**Outward shift of the neighbours and density of states near the Fermi level for a set of point defects in crystals that contain gold**

This table holds calculated outward shift of the neighbours and density of states near the Fermi level for 17 point defects in crystals that contain gold. The method is r2SCAN, the unnamed program.

| crystal | crystal structure | defect | mean outward shift of neighbours (Å) | DOS within 0.4 eV of the Fermi level (states/eV per atom) |
|---|---|---|---|---|
| Y3Au4 | R-3 | Y vacancy, cell of 27 atoms | -0.13 | 0.7 |
| CoAuSi2 | Pmn2_1 | Si-on-Au antisite, cell of 32 atoms | -0.11 | 0.4 |
| CoAu5Sn6 | P-3m1 | Au vacancy (site 3 of 3), cell of 35 atoms | -0.10 | 0.4 |
| SrGa2Au2 | P4/nmm | Ga vacancy (5-fold site), cell of 29 atoms | -0.09 | 0.4 |
| AuPt7 | Fm-3m | Pt vacancy (next to 12 Pt), cell of 31 atoms | -0.07 | 1.2 |
| CuAuSn2 | P3m1 | Cu-on-Sn antisite (site 4 of 6), cell of 36 atoms | -0.06 | 0.3 |
| In2Ag3Au3 | Pmm2 | Ag vacancy (site 1 of 3), cell of 31 atoms | -0.05 | 0.3 |
| In4Au | I4/mmm | Au vacancy, cell of 24 atoms | -0.05 | 0.4 |
| Hf2Au | I4/mmm | Au vacancy, −0.75% biaxial strain in the (001) plane, cell of 26 atoms | -0.02 | 0.5 |
| NaAu2 | I4_1/amd | Au vacancy, −0.5% biaxial strain in the (001) plane, cell of 23 atoms | -0.02 | 0.3 |
| AuPtSn8 | C222 | Au-on-Sn antisite (site 2 of 2), cell of 30 atoms | -0.02 | 0.4 |
| CaAu5 | F-43m | Au vacancy (16-fold site), cell of 23 atoms | -0.01 | 0.3 |
| RbIn2Au4 | I4/mcm | Au-on-In antisite, cell of 28 atoms | 0.00 | 0.3 |
| CuAu5Sn6 | P-3m1 | Sn vacancy (site 3 of 3), cell of 35 atoms | 0.02 | 0.3 |
| Ba3Zn2Au2P4 | P-3m1 | Au vacancy, cell of 32 atoms | 0.03 | 0.1 |
| Mg4Ag3Au | Im-3m | Mg-on-Au antisite, cell of 64 atoms | 0.11 | 0.3 |
| K2AuBr4 | P4/mmm | Br-on-Au antisite, cell of 28 atoms | 0.73 | 0.3 |

Of all entries, the Br-on-Au antisite in K2AuBr4 has the largest outward shift of the neighbours (0.73 Å) and the Y vacancy in Y3Au4 the smallest (-0.13 Å). As a rule, where the outward shift of the neighbours is larger, the density of states near the Fermi level is lower. Against this tendency, the Au vacancy in Hf2Au has a larger outward shift of the neighbours than the Cu-on-Sn antisite in CuAuSn2 (-0.02 Å against -0.06 Å) and yet a higher density of states near the Fermi level (0.5 states/eV per atom against 0.3 states/eV per atom).